Listed here are 19 crystals that contain ruthenium with their volume per atom and product of resistivity and mean free path, each obtained from an r2SCAN calculation in the unnamed plane-wave code.

| crystal | volume per atom (Å³) | resistivity × mean free path (×10⁻¹⁶ Ω m²) |
|---|---|---|
| RuSiGe (P4/nmm) | 15.137 | 24.7 |
| TaVRuW (F-43m) | 15.038 | 23.7 |
| TiCu4Ru (F-43m) | 12.467 | 16.0 |
| LaRu2 (P6/mmm) | 22.759 | 12.9 |
| TaRuN (P4/nmm) | 11.942 | 11.3 |
| Nb2CuRu (P4/mmm) | 15.447 | 11.1 |
| CuAgIrRu (P4mm) | 14.166 | 10.3 |
| Al5Ru (Pmmm) | 14.885 | 10.2 |
| TaRu3Si2 (P4/mmm) | 13.428 | 9.3 |
| NbRu3Si2 (P4/mmm) | 13.441 | 9.1 |
| Nb2CuRu (I4/mmm) | 15.221 | 8.3 |
| CuRuMo2 (Cmmm) | 14.079 | 8.1 |
| AlRu5 (P-6m2) | 13.560 | 7.6 |
| PtRu5 (R32) | 13.762 | 7.6 |
| TaRu (Cmmm) | 15.726 | 7.5 |
| VRuN2 (P-6m2) | 9.174 | 7.2 |
| NbRuMo2 (P4/mmm) | 15.640 | 7.1 |
| NbRu (Cmmm) | 15.769 | 6.8 |
| AgRu (R-3m) | 15.195 | 5.1 |

Among these crystals, RuSiGe has the largest product of resistivity and mean free path (24.7 ×10⁻¹⁶ Ω m²) and AgRu the smallest (5.1 ×10⁻¹⁶ Ω m²). As far as this table goes, knowing the volume per atom says little about the product of resistivity and mean free path. With almost equal volumes per atom, 15.038 Å³ for TaVRuW and 15.195 Å³ for AgRu, the two still differ in product of resistivity and mean free path: 23.7 ×10⁻¹⁶ Ω m² against 5.1 ×10⁻¹⁶ Ω m².